What follows are calculated effective hole mass, band gap and mean nearest-neighbour distance for 9 crystals of 5 elements. I did the calculations in VASP at the PBE level.

| crystal | structure | hole mass (mₑ) | band gap (eV) | mean nearest-neighbour distance (Å) |
|---|---|---|---|---|
| KPbCO3F | P-6m2 | 0.722 | 3.19 | 1.868 |
| LaHfAlPbO6 | F-43m | 0.911 | 3.16 | 2.109 |
| YScAl2In2N6 | C2 | 0.479 | 1.53 | 2.150 |
| BaSrHfTiO6 | F-43m | 1.195 | 2.41 | 2.179 |
| Lu2AlGaIn2N6 | Pm | 0.668 | 1.35 | 2.216 |
| Al5GaSb2As3P | Pm | 0.181 | 0.57 | 2.495 |
| Cs2Y2Cd2Te5Se | Amm2 | 0.396 | 1.51 | 3.015 |
| CsSnIBrCl | P4/mmm | 0.059 | 0.44 | 3.154 |
| Cs2SnPbI5Cl | Pmmm | 0.115 | 1.03 | 3.338 |

Where the band gap is larger, the mean nearest-neighbour distance is mostly smaller. One case that goes against this is BaSrHfTiO6 and YScAl2In2N6: BaSrHfTiO6 has the larger band gap of the two (2.41 eV against 1.53 eV), yet its mean nearest-neighbour distance of 2.179 Å is larger than the 2.150 Å of YScAl2In2N6. The mean nearest-neighbour distance of YScAl2In2N6 is 2.150 Å and that of Cs2Y2Cd2Te5Se is 3.015 Å, even though their band gaps are nearly equal (1.53 eV and 1.51 eV). Cs2SnPbI5Cl comes out on top in mean nearest-neighbour distance at 3.338 Å, while KPbCO3F sits at the bottom with 1.868 Å.